Band gap and elastic constant C12 of crystals of space group F-43m that contain germanium

The values of band gap and elastic constant C12 below were calculated, not measured. They cover 9 crystals of space group F-43m that contain germanium and were obtained with r2SCAN in the unnamed code.

```
crystal    band gap (eV)  C12 (GPa)
TiMnIrGe            0.47      161.4
HfMnIrGe            0.49      153.3
ZrMnIrGe            0.79      147.8
SiGeO4              5.12      124.7
Si7Ge8Sn            0.66       49.5
MnCoRhGe            0.00      162.0
TiMnRhGe            0.40      145.2
Mg4SiGeO8           4.82      116.5
MnCoIrGe            0.00      183.6
```

MnCoIrGe has the highest elastic constant C12 in the table, at 183.6 GPa. Si7Ge8Sn has the lowest, at 49.5 GPa. The band gap and the elastic constant C12 tend to move in opposite directions. One exception involves HfMnIrGe and TiMnRhGe. Of the two, HfMnIrGe has the larger band gap, 0.49 eV to 0.40 eV. Its elastic constant C12, at 153.3 GPa, is higher than the 145.2 GPa of TiMnRhGe. The elastic constant C12 in TiMnIrGe 161.4 GPa, ZrMnIrGe 147.8 GPa, HfMnIrGe 153.3 GPa is not monotonic. Yet only one element changes, down its group. The mean elastic constant C12 is 96.9 GPa among the 3 crystals that contain silicon. It is 158.9 GPa among the others.